Calculations with LDA, run in VASP 6.6.1, supply the densities of states near the Fermi level of the 13 crystals that contain titanium in the table. The crystal structures rest on a relaxation with PBEsol, carried out before the present calculations. We derive the mean atomic mass from the formula rather than from the calculations.

```
crystal             mean atomic mass (u)  DOS within 0.2 eV of the Fermi level (states/eV per atom)
TiNb (I4_1/amd)                       70                                                       1.70
Ti3AlRh4 (Im-3m)                      73                                                       1.21
Ti3AlCu4 (Im-3m)                      53                                                       0.90
TiWGe (P-62m)                        101                                                       0.90
TiNbSe4 (R-3m)                        76                                                       0.78
TiTaRu2 (Pmma)                       108                                                       0.68
TiVS2 (Pmc2_1)                        41                                                       0.61
ZrTiWN3 (P3m1)                        61                                                       0.45
ZrTiMo2C4 (C2/m)                      47                                                       0.34
ZrTiSi2 (Pmc2_1)                      49                                                       0.30
Ti2CN (Pmmn)                          30                                                       0.29
Ba2TiNbO6 (P4/mmm)                    51                                                       0.20
Sr2TiNbO6 (P4/mmm)                    41                                                       0.19
```

As a rule, the crystals with the higher density of states near the Fermi level also show the higher mean atomic mass. TiNb and TiTaRu2 run against this trend: TiNb has the higher density of states near the Fermi level (1.70 states/eV per atom against 0.68 states/eV per atom), yet its mean atomic mass is lower, 70 u against 108 u.